Computed shear modulus, density and volume per atom of crystals that contain tin

This table covers 8 crystals that contain tin. The shear modulus, density and volume per atom shown for each were calculated with MACE-MPA-0, with MACE 0.3.16 as the code.

```
crystal    structure  shear modulus (GPa)  density (g/cm³)  volume per atom (Å³)
SnSb7            R3m                 10.0            6.248                32.259
SrLiSn      P6_3/mmc                 18.9            4.077                28.955
ScNbSn4         I422                 27.8            7.149                23.720
Ni2SnBi        P-6m2                 42.2            9.844                18.769
Ni3Pd3Sn2       Pmm2                 42.1           10.257                14.829
CdCu2SnO4       P312                 30.5            6.022                14.553
MgGa2SnN4         Pm                 68.7            5.379                13.062
Li8SiSnO8       Amm2                 46.7            2.961                10.290
```

There is a tendency for a higher shear modulus to come with a smaller volume per atom, with some exceptions. For Ni2SnBi against CdCu2SnO4 it works the other way: the higher shear modulus belongs to Ni2SnBi (42.2 GPa against 30.5 GPa), but the volume per atom of Ni2SnBi is larger (18.769 Å³ against 14.553 Å³). Of all the crystals listed, MgGa2SnN4 has the highest shear modulus at 68.7 GPa, while SnSb7 has the lowest at 10.0 GPa.